**Transverse speed of sound, volume per atom and formation energy across crystals that contain arsenic**

The table below lists the transverse speed of sound, volume per atom and formation energy of 12 crystals that contain arsenic, all calculated with PET-OMat-S in UPET.

| crystal | transverse speed of sound (km/s) | volume per atom (Å³) | formation energy (eV/atom) |
|---|---|---|---|
| Li4Zn4AsP3 (P-43m) | 3.74 | 16.3 | -0.5534 |
| Zr2AsN (P4/mmm) | 3.56 | 16.6 | -0.9128 |
| Ga5AsP4 (R3m) | 3.33 | 21.4 | -0.3963 |
| AlGa3Sb2As2 (Fmm2) | 2.61 | 26.9 | -0.2273 |
| GaIn2As2P (Imm2) | 2.46 | 26.5 | -0.2557 |
| Ga2InSbAs2 (Imm2) | 2.31 | 27.7 | -0.2105 |
| Al2AgAsSe2 (I-4m2) | 2.31 | 24.8 | -0.5516 |
| GaIn3SbAs3 (R3m) | 2.21 | 29.7 | -0.2159 |
| Mg3Cu3As4 (P-43m) | 1.91 | 20.3 | -0.1414 |
| Cd2Pt10AsP (I4/mmm) | 1.76 | 16.4 | -0.2904 |
| CuAgAs2Te2 (Pmn2_1) | 1.56 | 27.5 | -0.0151 |
| GaIn4Sb4As (R-3m) | 1.46 | 26.9 | 0.0290 |

On the whole, transverse speed of sound and formation energy move in opposite directions here. Where the transverse speed of sound is higher, the formation energy is usually lower. Compare Ga2InSbAs2 with Cd2Pt10AsP. Although Ga2InSbAs2 has the higher transverse speed of sound, 2.31 km/s against 1.76 km/s, its formation energy of -0.2105 eV/atom is higher than that of Cd2Pt10AsP, -0.2904 eV/atom. A further case is AlGa3Sb2As2 against Al2AgAsSe2. With 2.61 km/s against 2.31 km/s, AlGa3Sb2As2 has the higher transverse speed of sound, but its formation energy is higher: -0.2273 eV/atom against -0.5516 eV/atom.